Below are gap between filled and empty levels and change in volume per atom of 8 point defects in crystals that contain magnesium. All values were calculated with r2SCAN+D3(BJ) using the unnamed code.

| crystal | crystal structure | defect | gap between filled and empty levels (eV) | change in volume (%) |
|---|---|---|---|---|
| Mg2PN3 | Cmc2_1 | Na-doped, cell of 48 atoms | 0.00 | 0.992 |
| MgInAg2F7 | Imma | Tl-doped, cell of 44 atoms | 1.44 | 0.703 |
| MgAl2O4 | Cmcm | Se-doped, cell of 70 atoms | 4.29 | 3.333 |
| Mg3ZnHg2S6 | P3m1 | Li-doped, cell of 36 atoms | 0.00 | -1.781 |
| MgWO4 | P2/c | 25% Cu | 0.49 | -0.200 |
| MgHg3Te4 | I-42m | Cd-doped, cell of 32 atoms | 0.51 | -0.040 |
| Mg4CdO5 | I4/m | B-doped, cell of 40 atoms | 0.00 | -0.472 |
| Mg2InSbN4 | Pmn2_1 | Bi-doped, cell of 32 atoms | 1.30 | 1.242 |

Where the change in volume per atom is larger, the gap between filled and empty levels is usually larger too. The trend breaks for Na-doped Mg2PN3 and MgWO4 with 25% Cu. Although the change in volume per atom of Na-doped Mg2PN3 is larger, at 0.992 % against -0.200 %, its gap between filled and empty levels of 0.00 eV is smaller than the 0.49 eV of MgWO4 with 25% Cu.